# Calculated distance to the site's neighbours, gap between filled and empty levels and maximum atomic spin moment for point defects in crystals that contain boron

This page collects the distance to the site's neighbours, gap between filled and empty levels and maximum atomic spin moment of 8 point defects in crystals that contain boron, as calculated with r2SCAN in the unnamed code.

| crystal | crystal structure | defect | mean distance to neighbours (Å) | gap between filled and empty levels (eV) | max. spin moment of an atom (μB) |
|---|---|---|---|---|---|
| InAg2BSe4 | I-4 | Ti-doped, cell of 32 atoms | 2.479 | 0.545 | 0.87 |
| CuBSe2 | I-42d | I-doped, cell of 32 atoms | 2.463 | 0.709 | 0.24 |
| B | R-3m | Be-doped, cell of 48 atoms | 1.841 | 0.190 | 0.25 |
| Al2GaB3N6 | P3m1 | Si-doped, cell of 48 atoms | 1.827 | 0.555 | 0.13 |
| GaBO3 | R-3c | Zn-doped, cell of 40 atoms | 1.775 | 0.000 | 0.19 |
| Mg3BN3 | P6_3/mmc | 16.7% Ge | 1.764 | 0.649 | 0.20 |
| BC2N | P222_1 | O-doped, −0.8% biaxial strain in the (010) plane, cell of 32 atoms | 1.719 | 0.000 | 0.17 |
| BN | – | 11.1% Si, sheet | 1.698 | 2.263 | 0.10 |

In this set, BN with 11.1% Si has the smallest distance to the site's neighbours, at 1.698 Å, and Ti-doped InAg2BSe4 the largest distance to the site's neighbours, at 2.479 Å. Broadly speaking, crystals whose distance to the site's neighbours is larger mostly have a larger maximum atomic spin moment too. Comparing Si-doped Al2GaB3N6 and Mg3BN3 with 16.7% Ge shows an exception. The distance to the site's neighbours is larger for Si-doped Al2GaB3N6 (1.827 Å) than for Mg3BN3 with 16.7% Ge (1.764 Å). The maximum atomic spin moment, however, is smaller for Si-doped Al2GaB3N6 (0.13 μB) than for Mg3BN3 with 16.7% Ge (0.20 μB). The 4 crystals that contain nitrogen have a mean distance to the site's neighbours of 1.752 Å, compared with 2.139 Å for the rest. The distance to the site's neighbours of Ti-doped InAg2BSe4 and of I-doped CuBSe2 is nearly identical, at 2.479 Å and 2.463 Å, yet the maximum atomic spin moment is 0.87 μB for Ti-doped InAg2BSe4 and 0.24 μB for I-doped CuBSe2.